Listed here are 8 hydrogen interstitials with their maximum shift of a host atom, defect formation energy and maximum gap near the Fermi level, calculated at the LDA level using the unnamed plane-wave code.

```
crystal,crystal structure,defect,max. shift of a host atom (Å),defect formation energy (eV),max. gap near the Fermi level (eV)
Si7SnC8,F-43m,"H interstitial, cell of 33 atoms",0.203,2.38,1.15
Ba4ICl7,Pm,"H interstitial, cell of 25 atoms",0.129,2.10,1.48
TiO2,P4_2/mnm,"H interstitial, cell of 25 atoms",0.275,-0.03,2.21
Y2O3,R-3c,"H interstitial, cell of 31 atoms",0.096,2.10,2.28
YAl3O6,R3,"H interstitial, cell of 41 atoms",0.124,3.22,2.88
BaSrTiSnO6,Pmm2,"H interstitial, cell of 31 atoms",0.234,1.30,3.09
MgSiO3,R-3,"H interstitial, cell of 41 atoms",0.559,4.56,5.63
SiO2,P4_2/mnm,"H interstitial, cell of 25 atoms",0.171,5.75,5.93
```

The H interstitial in MgSiO3 has the largest maximum shift of a host atom in the table, at 0.559 Å, while the H interstitial in Y2O3 has the smallest, at 0.096 Å. The maximum gap near the Fermi level does not follow the maximum shift of a host atom in any evident way here.